**Crystals of space group Pm-3m: mean nearest-neighbour distance and bulk modulus**

For 6 crystals of space group Pm-3m, the mean nearest-neighbour distance and bulk modulus were calculated with SCAN in VASP and are given in the table. The mean atomic mass is not a calculated result. It follows from the formula.

| crystal | mean nearest-neighbour distance (Å) | bulk modulus (GPa) | mean atomic mass (u) |
|---|---|---|---|
| Ge | 2.6775 | 79 | 72.63 |
| Sb | 3.0791 | 62 | 121.76 |
| Bi | 3.2327 | 54 | 208.98 |
| Y3PbC | 2.6530 | 83 | 97.19 |
| La3PbC | 2.8258 | 64 | 127.19 |
| Ca4TeS3 | 2.9405 | 53 | 48.01 |

The tendency is clear but not strict: a higher bulk modulus usually means a smaller mean nearest-neighbour distance. The tendency fails for Sb and Ca4TeS3. Although Sb has the higher bulk modulus (62 GPa against 53 GPa), its mean nearest-neighbour distance is larger (3.0791 Å against 2.9405 Å). The highest bulk modulus in the table belongs to Y3PbC (83 GPa), the lowest to Ca4TeS3 (53 GPa).